# Calculated lattice parameter a, density of states near the Fermi level, density and net spin moment per atom of crystals of space group I-4m2 that contain silicon

The calculations used PBE in VASP 6.6.1 and cover 8 crystals of space group I-4m2 that contain silicon. For each, the table gives the lattice parameter a, density of states near the Fermi level, density and net spin moment per atom. Not all crystals considered here are necessarily possible to make. Some exist only on paper, and calculations of this kind do not decide the question.

```
crystal     a (Å)  DOS within 0.2 eV of the Fermi level (states/eV per atom)  density (g/cm³)  net moment per atom (μB)
HfCoNiSi2  3.7350                                                      0.596            8.650                     0.146
ErNiRuSi2  3.9689                                                      1.063            8.044                     0.511
TiVCoSi2   3.5592                                                      1.082            5.000                     0.444
ZrTiCoSi2  3.8017                                                      0.869            5.467                     0.243
GdNiRuSi2  3.9850                                                      0.525            7.750                     1.422
ErNiCuSi2  3.9748                                                      1.107            7.456                     0.521
TiNbCoSi2  3.6329                                                      0.980            5.820                     0.270
ZrTaCoSi2  3.8104                                                      0.669            8.038                     0.331
```

A larger lattice parameter a generally goes with a larger net spin moment per atom, although not in every case. ZrTiCoSi2 and TiVCoSi2 run against this tendency. ZrTiCoSi2 has the larger lattice parameter a of the two (3.8017 Å against 3.5592 Å), yet its net spin moment per atom is smaller (0.243 μB against 0.444 μB). A similar lattice parameter a does not guarantee a similar net spin moment per atom. GdNiRuSi2 and ErNiCuSi2 have a lattice parameter a of 3.9850 Å and 3.9748 Å but a net spin moment per atom of 1.422 μB and 0.521 μB.